The following table contains the calculated maximum atomic spin moment, volume per atom and formation energy for 7 crystals that contain chromium. All values were obtained with PBE in VASP.

| crystal | max. spin moment of an atom (μB) | volume per atom (Å³) | formation energy (eV/atom) |
|---|---|---|---|
| SrCr2Al9 (P6/mmm) | 0.00 | 18.42 | -0.08 |
| Cr3TlB4 (Pmmm) | 0.58 | 10.08 | -0.11 |
| Cr2AsP7 (Cc) | 1.28 | 15.78 | -0.24 |
| Ti7Cr2Ni9 (P-3) | 2.26 | 13.12 | -0.28 |
| Ta2CrC3 (Immm) | 2.25 | 10.63 | -0.37 |
| YCrIr3B (P6/mmm) | 2.07 | 15.29 | -0.51 |
| Cr2BiSbO6 (R3) | 2.84 | 12.84 | -1.41 |

The formation energy tended to be lower where the maximum atomic spin moment was larger, with some exceptions. For Ti7Cr2Ni9 and YCrIr3B, the relation was reversed: Ti7Cr2Ni9 had the larger maximum atomic spin moment (2.26 μB, compared with 2.07 μB), yet its formation energy (-0.28 eV/atom) was higher than that of YCrIr3B (-0.51 eV/atom). Of the crystals in the table, Cr2BiSbO6 had the largest maximum atomic spin moment (2.84 μB) and SrCr2Al9 the smallest maximum atomic spin moment (0.00 μB).